We calculated the volume per atom and density for 9 crystals that contain niobium and collected the results in the table below. The method was r2SCAN+rVV10+SOC, and the program was the unnamed code. Unlike the other columns, the mean atomic mass needed no calculation. We worked it out from the formula.

\begin{tabular}{lrrrr}
\hline
crystal & structure & volume per atom (Å³) & density (g/cm³) & mean atomic mass (u) \\
\hline
NbWMo2S8 & P-6m2 & 18.4 & 5.446 & 60.4 \\
TaNbP2 & P-6 & 17.9 & 7.775 & 84.0 \\
Ta2NbP3 & Amm2 & 15.7 & 9.626 & 91.3 \\
NbAl5Pt2 & I4/mmm & 15.2 & 8.460 & 77.2 \\
TaNbAl10Pt4 & Cmmm & 15.1 & 9.102 & 82.7 \\
NbSiC2 & P6\_3mc & 12.3 & 4.914 & 36.3 \\
TaNbC2 & P-6 & 12.1 & 10.191 & 74.5 \\
TaNbN2 & P-6 & 11.4 & 11.032 & 75.5 \\
Ta2NbN3 & Amm2 & 10.7 & 12.812 & 82.8 \\
\hline
\end{tabular}

As a rule, a higher density went along with a smaller volume per atom in this table. The rule was a tendency, and it had exceptions. The trend did not hold for every pair. Ta2NbP3 had the higher density (9.626 g/cm³ against 4.914 g/cm³), yet its volume per atom (15.7 Å³) was larger than that of NbSiC2 (12.3 Å³). Ta2NbP3 turned out denser than NbSiC2 even though its volume per atom was larger. This was because the mean atomic mass of Ta2NbP3 was 91.3 u, compared with 36.3 u for NbSiC2. Since density equals mean atomic mass over volume per atom, the higher mass outweighed the larger volume. Averaged over the 6 crystals that contain tantalum, the density was 10.090 g/cm³. Averaged over the others, it was 6.273 g/cm³.